# Calculated maximum zone-centre phonon frequency without LO shift and mean nearest-neighbour distance, crystals that contain tin

We calculate maximum zone-centre phonon frequency without LO shift and mean nearest-neighbour distance for 11 crystals that contain tin with PBEsol, running the unnamed code, and list the results below.

```
crystal    structure  max. phonon at Γ, no LO shift (cm⁻¹)  mean nearest-neighbour distance (Å)
Ni3Sn2Bi2       C2/m                                   204                               2.6262
RhSn       NiAs type                                   209                               2.6641
PdSn       NiAs type                                   223                               2.7238
Mg2SnPbS4       Cmmm                                   273                               2.7631
Si7Sn            R3m                                   488                               2.3731
In2Sn3O6      I4/mmm                                   582                               2.1460
Mg2SnO4        P-3m1                                   719                               1.9812
ZrSnO4        P2_1/c                                   744                               2.0693
TiSnO4        I4_1md                                   756                               1.9645
HfSnO4        I4_1md                                   768                               2.0709
Si3SnO8          R3m                                  1205                               1.6321
```

The mean nearest-neighbour distance spans from 1.6321 Å for Si3SnO8 to 2.7631 Å for Mg2SnPbS4. We see a general tendency for a larger mean nearest-neighbour distance to go with a lower maximum zone-centre phonon frequency without LO shift. Mg2SnPbS4 and Ni3Sn2Bi2 do not fit the tendency. With the larger mean nearest-neighbour distance (2.7631 Å against 2.6262 Å), Mg2SnPbS4 still has the higher maximum zone-centre phonon frequency without LO shift (273 cm⁻¹ against 204 cm⁻¹).